### Table of computed minimum direct gaps for crystals of space group P3m1

We compute the minimum direct gaps of 15 crystals of space group P3m1 with RPBE, using SIESTA, and collect the results in the table below. Before computing these values, we optimize the structures with PBEsol. We derive the mean atomic mass from each formula, independently of the calculations.

| crystal | minimum direct gap (eV) | mean atomic mass (u) |
|---|---|---|
| YGa3In2N6 | 0.759 | 51.0 |
| AlIn3P4 | 1.389 | 61.9 |
| CaZnO2 | 2.667 | 34.4 |
| ZnS | 2.732 | 48.7 |
| ZrSiC2 | 0.780 | 35.8 |
| Y2AlInN4 | 1.326 | 47.0 |
| AlIn2AsP2 | 0.959 | 65.6 |
| GaInN2 | 0.499 | 53.1 |
| AlGaIn4P6 | 0.731 | 61.8 |
| MgGeN2 | 0.185 | 31.2 |
| Al5GaAs6 | 1.468 | 54.5 |
| HfSiC2 | 0.946 | 57.6 |
| Al5InN6 | 1.634 | 27.8 |
| TiSiC2 | 1.107 | 25.0 |
| MgZnO2 | 2.548 | 30.4 |

The mean atomic mass and the minimum direct gap show no clear relation in this table.